## Calculated interlayer binding energy and density of states near the Fermi level of sheets that contain platinum

The table lists the interlayer binding energy and density of states near the Fermi level of 6 sheets that contain platinum, calculated with PBE+D3(BJ) in GPAW.

| crystal | form | binding energy of the two layers (J/m²) | DOS within 0.2 eV of the Fermi level (states/eV per atom) |
|---|---|---|---|
| PtTeSe | parallel, Te over Te | 0.72 | 0.224 |
| PtTe2 | parallel, Te over a deeper Te | 0.74 | 0.299 |
| Pt2TeSe | turned 180°, Se over Pt | 0.84 | 0.526 |
| Pt2TeS | parallel, S over Pt | 0.68 | 0.574 |
| NiPtSe2 | parallel, Se over Ni | 0.63 | 0.629 |
| PtBrCl | turned 180°, Br over Br | 0.38 | 1.872 |

A higher interlayer binding energy is, for most entries, accompanied by a lower density of states near the Fermi level. Compared with PtTeSe, Pt2TeSe combines a higher interlayer binding energy (0.84 J/m² versus 0.72 J/m²) with a higher density of states near the Fermi level (0.526 states/eV per atom versus 0.224 states/eV per atom), contrary to the tendency stated above.

Among these crystals, Pt2TeSe has the highest interlayer binding energy (0.84 J/m²) and PtBrCl the lowest interlayer binding energy (0.38 J/m²). The 3 crystals that contain selenium have a mean interlayer binding energy of 0.73 J/m², compared with 0.60 J/m² for the others.